What you see in the table are the formation energy and lattice parameter a of 8 crystals of space group Pm-3m that contain silver, calculated with PBE using VASP. Unlike the other columns, the mean atomic mass is fixed by the formula alone.

| crystal | formation energy (eV/atom) | mean atomic mass (u) | a (Å) |
|---|---|---|---|
| Ag8SeS3 | 0.003 | 86.5 | 6.2851 |
| Zn8Ag7Au | −0.065 | 92.2 | 6.3681 |
| Ag3SI | −0.080 | 96.5 | 4.9906 |
| Zn8Ag3Au5 | −0.160 | 114.5 | 6.3673 |
| Zn8AgAu7 | −0.190 | 125.6 | 6.3707 |
| Li12Ag3Hg | −0.192 | 38.0 | 6.4687 |
| Li4Mg8Ga3Ag | −0.206 | 33.7 | 6.6671 |
| Li4Mg8GaAg3 | −0.221 | 38.5 | 6.6760 |

Roughly speaking, the crystals with the larger lattice parameter a are the ones with the lower formation energy, though there are exceptions. Ag8SeS3 and Ag3SI go against the trend. Ag8SeS3 has the larger lattice parameter a of the two (6.2851 Å versus 4.9906 Å), but its formation energy of 0.003 eV/atom is higher than the −0.080 eV/atom we get for Ag3SI.